# Table of maximum shift of a host atom and defect formation energy for point defects in crystals that contain tellurium

The table below gives the maximum shift of a host atom and defect formation energy of 18 point defects in crystals that contain tellurium, calculated with r2SCAN in the unnamed code.

```
crystal	crystal structure	defect	max. shift of a host atom (Å)	defect formation energy (eV)
AgInTe2	P-4m2	Ag vacancy, cell of 31 atoms	0.216	0.6
Cd5Te2SeS2	R3m	Li interstitial, cell of 31 atoms	0.186	-0.3
Mg4Hg2Te3Se3	P3m1	Mg-on-Hg antisite (next to 4 Te), cell of 48 atoms	0.052	-1.8
MgZn4Te5	R3m	Te vacancy (site 3 of 5), cell of 29 atoms	0.519	3.5
CdHgTeSe	P3m1	F interstitial, cell of 37 atoms	0.397	-2.0
TlCu2Te2	I4/mmm	Cu interstitial, cell of 26 atoms	0.402	0.4
AlCd2AgTe4	Pmm2	Te-on-Cd antisite, cell of 32 atoms	0.476	2.2
La4InTe3	I4/mmm	In interstitial, cell of 33 atoms	0.424	2.6
Cu3TeS3Cl	R3m	Cu vacancy, cell of 31 atoms	0.111	0.6
Cd3Te2Se	C2	Cu interstitial, cell of 25 atoms	1.268	1.5
NiTe	NiAs type	Ni vacancy, +0.5% biaxial strain in the (0001) plane, cell of 31 atoms	0.066	-0.5
CdPbTe2	R-3m	Pb interstitial, cell of 29 atoms	2.779	1.6
MgGaInTe4	I-4	In-on-Ga antisite, cell of 35 atoms	0.160	-0.1
SnPb5Te4S2	Pm	S-on-Te antisite (site 1 of 4), cell of 24 atoms	0.253	-0.2
GaInCu2Te4	I-4	Cu-on-Te antisite, cell of 32 atoms	0.581	2.9
RbTlTe	Pnma	Tl interstitial, cell of 25 atoms	0.429	1.3
Bi5SbTe9	–	Te vacancy (site 5 of 9), sheet, cell of 29 atoms	0.421	1.6
SrRuTeO6	P312	O vacancy, cell of 26 atoms	0.235	3.0
```

Where the maximum shift of a host atom is larger, the defect formation energy is generally higher too. One departure from the tendency involves the F interstitial in CdHgTeSe and the Cu vacancy in Cu3TeS3Cl. Although the F interstitial in CdHgTeSe has the larger maximum shift of a host atom of the two, at 0.397 Å against 0.111 Å, its defect formation energy of -2.0 eV is lower than the 0.6 eV of the Cu vacancy in Cu3TeS3Cl. Compare the F interstitial in CdHgTeSe and the Cu interstitial in TlCu2Te2: the maximum shift of a host atom differs little (0.397 Å against 0.402 Å), while the defect formation energy differs markedly (-2.0 eV against 0.4 eV). Averaged over the 5 crystals that contain cadmium, the maximum shift of a host atom is 1.021 Å. For the others the mean is 0.298 Å. At 2.779 Å, the maximum shift of a host atom of the Pb interstitial in CdPbTe2 is the largest in the table. The maximum shift of a host atom of the Mg-on-Hg antisite in Mg4Hg2Te3Se3, at 0.052 Å, is the smallest. The defects considered carry no charge, and their energies assume that atoms are exchanged with the pure elements.